# Computed elastic constant C13, elastic constant C33 and elastic constant C11 of crystals of space group P-6m2

Here we have 9 crystals of space group P-6m2, and for each of them the elastic constant C13, elastic constant C33 and elastic constant C11 as calculated with PET-MAD-S 1.6. The calculations were run in UPET.

| crystal | C13 (GPa) | C33 (GPa) | C11 (GPa) |
|---|---|---|---|
| Nb4VC2N3 | 101.5 | 666 | 485.6 |
| Ti4AlBiC2 | 52.8 | 226 | 265.1 |
| Ti4InSbC2 | 62.9 | 264 | 236.5 |
| TiAl2Rh | 104.0 | 234 | 166.0 |
| TaNbGe2 | 31.0 | 352 | 164.2 |
| Y2InAs3 | 37.0 | 152 | 124.2 |
| Ba2Cu2AsP | 35.5 | 92 | 110.4 |
| K2ZnCdP2 | 12.3 | 47 | 109.5 |
| Ba2Ag2SeC | 24.9 | 40 | 72.7 |

The highest elastic constant C13 in the table belongs to TiAl2Rh, at 104.0 GPa, and the lowest to K2ZnCdP2, at 12.3 GPa. On the whole, crystals with a higher elastic constant C13 also have a higher elastic constant C11, though the pattern is not without exceptions. The tendency does not always hold. For TiAl2Rh the elastic constant C13 is 104.0 GPa, for Ti4AlBiC2 it is 52.8 GPa. The elastic constant C11 of TiAl2Rh is 166.0 GPa, which is lower than the 265.1 GPa of Ti4AlBiC2. Among the crystals, 3 contain titanium. Their mean elastic constant C13 is 73.2 GPa, whereas that of the others is 40.4 GPa.